**Table of minimum direct gaps for crystals of space group C2**

For 14 crystals of space group C2, the minimum direct gaps were calculated with HSE06 in VASP 6.6.1 and are given in the table. The crystal structures were relaxed with r2SCAN before these calculations. Unlike the other values, the mean atomic mass is obtained from the formula alone.

| crystal | minimum direct gap (eV) | mean atomic mass (u) |
|---|---|---|
| LuScSi2O7 | 6.7 | 35.3 |
| Ge4PbO9 | 5.4 | 45.8 |
| Nb2Pb3O8 | 4.6 | 72.0 |
| ScAl2In3N6 | 3.2 | 44.0 |
| Sc3Al2InN6 | 2.9 | 32.3 |
| Li3Cu5O4 | 2.8 | 33.5 |
| Al2Cu2TeS3 | 2.4 | 50.6 |
| Ga2In3P5 | 1.8 | 63.9 |
| Al3GaOs2 | 1.6 | 88.5 |
| Sc2In2P3F3 | 1.3 | 46.9 |
| TiSn3Se2S6 | 0.9 | 62.9 |
| Ga2In3As5 | 0.7 | 85.9 |
| Al2In4B2Sb3As5 | 0.6 | 79.7 |
| Ga2In3Sb5 | 0.4 | 109.3 |

The minimum direct gap mostly decreases as the mean atomic mass increases. This does not hold for Nb2Pb3O8 and Sc2In2P3F3. The mean atomic mass of Nb2Pb3O8 is higher, 72.0 u against 46.9 u, while its minimum direct gap is larger, 4.6 eV against 1.3 eV. Along Ga2In3P5 1.8 eV, Ga2In3As5 0.7 eV, Ga2In3Sb5 0.4 eV, where only one element changes down a group, the minimum direct gap decreases at every step. A minimum direct gap of 6.7 eV is calculated for LuScSi2O7, the largest value in the table. The smallest, 0.4 eV, belongs to Ga2In3Sb5.